The table below lists the longitudinal speed of sound, Young's modulus and mean nearest-neighbour distance of 14 crystals that contain magnesium, all calculated with PBEsol in GPAW.

```
crystal	structure	longitudinal speed of sound (km/s)	Young's modulus (GPa)	mean nearest-neighbour distance (Å)
MgSn2Br6	P-31m	3.27	29.3	2.7534
MgHgPb2As4	I-4	3.28	47.5	2.6442
Mg3Hg	Cu3Au type	3.64	51.4	3.0810
Lu2MgAl	Heusler	3.94	98.2	3.0749
MgGeSbAs	I2_12_12_1	4.16	54.1	2.5484
SrMgGe	half-Heusler	4.25	50.8	3.0223
MgZn2Se3	P3m1	4.37	59.2	2.4577
MgPd	P4/mmm	4.74	101.3	2.7274
CaMgGe	half-Heusler	5.32	74.3	2.9106
MgSe	rock salt	5.42	108.8	2.7240
Mg3Ni	Cu3Au type	5.70	80.8	2.8973
MgTiS3	R-3	6.47	90.0	2.4040
Mg3P2	P-3m1	6.70	78.6	2.5788
MgSc4ZnO8	F-43m	8.06	196.3	2.0427
```

The highest longitudinal speed of sound in the table belongs to MgSc4ZnO8, at 8.06 km/s, and the lowest to MgSn2Br6, at 3.27 km/s. The Young's modulus and the longitudinal speed of sound tend to rise together: a higher Young's modulus mostly goes with a higher longitudinal speed of sound. Compare Lu2MgAl with CaMgGe. The Young's modulus is 98.2 GPa for Lu2MgAl and 74.3 GPa for CaMgGe, so Lu2MgAl has the higher Young's modulus, but its longitudinal speed of sound is lower: 3.94 km/s against 5.32 km/s. The tendency fails too for MgPd relative to Mg3P2. The Young's modulus of MgPd is higher (101.3 GPa and 78.6 GPa respectively), but its longitudinal speed of sound is lower (4.74 km/s and 6.70 km/s respectively).